Mean nearest-neighbour distance and surface energy for films with (11-20) faces that contain selenium

Calculated values of mean nearest-neighbour distance and surface energy are reported here for 10 films with (11-20) faces that contain selenium. They were obtained with UPET at the PET-MAD-S 1.6 level.

| crystal | crystal structure | film | mean nearest-neighbour distance (Å) | surface energy (J/m²) |
|---|---|---|---|---|
| ZnHgSe2(11-20) | P3m1 | 8.3 Å | 2.4643 | 0.227 |
| Na2Li2TeSe(11-20) | R3m | 9.4 Å | 2.7003 | 0.275 |
| MgHgTeSe(11-20) | P3m1 | 6.7 Å | 2.6165 | 0.278 |
| Pb4SeS3(11-20) | R-3m | 8.4 Å | 2.7500 | 0.281 |
| Zn3Te2Se(11-20) | P3m1 | 8.4 Å | 2.5055 | 0.338 |
| Mg2Cd2TeSe3(11-20) | P3m1 | 11.0 Å | 2.5960 | 0.348 |
| ZnSe(11-20) | wurtzite | 4.0 Å | 2.3733 | 0.350 |
| Zn3Se2S(11-20) | P3m1 | 6.0 Å | 2.3378 | 0.491 |
| NaInSe2(11-20) | R-3m | 9.9 Å | 2.7068 | 0.498 |
| Pb3SeS2(11-20) | P-3m1 | 6.3 Å | 2.7626 | 0.624 |

Pb3SeS2(11-20) shows the highest surface energy of all entries, 0.624 J/m². At the other end of the range lies ZnHgSe2(11-20), with 0.227 J/m². We find no consistent trend linking the mean nearest-neighbour distance to the surface energy among the entries listed. Of the crystals listed, 3 contain sulfur. Their surface energy averages 0.465 J/m², whereas the remaining crystals average 0.331 J/m².